### Calculated effective electron mass and band gap for crystals of space group R3m that contain oxygen

The following table gives the effective electron mass and band gap for 12 crystals of space group R3m that contain oxygen. The values are results of r2SCAN calculations run in VASP. Prior to these calculations, the structures had been relaxed with PBE. Unlike the other columns, the mean atomic mass is derived from the formula alone and not from the calculations. Not all of these crystals need exist in practice. Calculations of this kind cannot show whether they can be made, and some exist only on paper.

| crystal | mean atomic mass (u) | electron mass (mₑ) | band gap (eV) |
|---|---|---|---|
| K2TaNbO6 | 44.80 | 0.645 | 2.7 |
| Mg2Zn3O5 | 32.47 | 0.257 | 1.8 |
| AlInO3 | 37.96 | 0.278 | 2.6 |
| CsNbO3 | 54.76 | 1.607 | 3.6 |
| AlAgO2 | 41.71 | 0.350 | 1.4 |
| CoCuSeO | 54.36 | 0.573 | 0.8 |
| KNaNb2O6 | 34.39 | 0.952 | 2.9 |
| ScAlO3 | 23.99 | 1.614 | 4.5 |
| NaLaSeO | 64.22 | 0.513 | 2.6 |
| InGaZnO4 | 44.85 | 0.209 | 1.6 |
| BaSrZr2O6 | 50.34 | 0.538 | 3.8 |
| ZrAlIn2BO6 | 41.33 | 0.933 | 2.7 |

Among the entries, ScAlO3 has the largest band gap, at 4.5 eV, and CoCuSeO has the smallest band gap, at 0.8 eV. The data suggest that effective electron mass and band gap are linked, in the sense that a larger band gap is mostly found together with a larger effective electron mass. Against this tendency, CoCuSeO has a larger effective electron mass than AlInO3 (0.573 mₑ and 0.278 mₑ) but a smaller band gap (0.8 eV and 2.6 eV). The comparison between ZrAlIn2BO6 and BaSrZr2O6 yields an additional exception, since ZrAlIn2BO6 combines the larger effective electron mass (0.933 mₑ versus 0.538 mₑ) with a band gap that is smaller than that of BaSrZr2O6 (2.7 eV versus 3.8 eV).